**Crystals of two elements and their computed static permittivity, elastic constant C12, electronic permittivity and longitudinal speed of sound**

The table below lists 7 crystals of two elements together with their static permittivity, elastic constant C12, electronic permittivity and longitudinal speed of sound, all of which were calculated with r2SCAN in the unnamed plane-wave code.

| crystal | static relative permittivity | C12 (GPa) | electronic relative permittivity | longitudinal speed of sound (km/s) |
|---|---|---|---|---|
| GeC (P3m1) | 11 | 89.53 | 7.59 | 8.3 |
| SnS2 (Fd-3m) | 13 | 31.51 | 6.38 | 4.5 |
| TiO2 (I4_1/amd) | 47 | 158.51 | 6.01 | 8.5 |
| BaTe (rock salt) | 11 | 9.59 | 5.31 | 3.3 |
| Si3N4 (I-43d) | 9 | 208.02 | 4.37 | 11.9 |
| SrO (NiAs type) | 14 | 68.11 | 3.62 | 5.5 |
| MgO (rock salt) | 10 | 94.67 | 3.00 | 9.8 |

A general trend links the two properties, in that a higher longitudinal speed of sound usually comes with a higher elastic constant C12. A counterexample is provided by MgO, whose longitudinal speed of sound of 9.8 km/s is higher than the 8.5 km/s of TiO2, while its elastic constant C12 (94.67 GPa) is nevertheless lower than the 158.51 GPa of TiO2.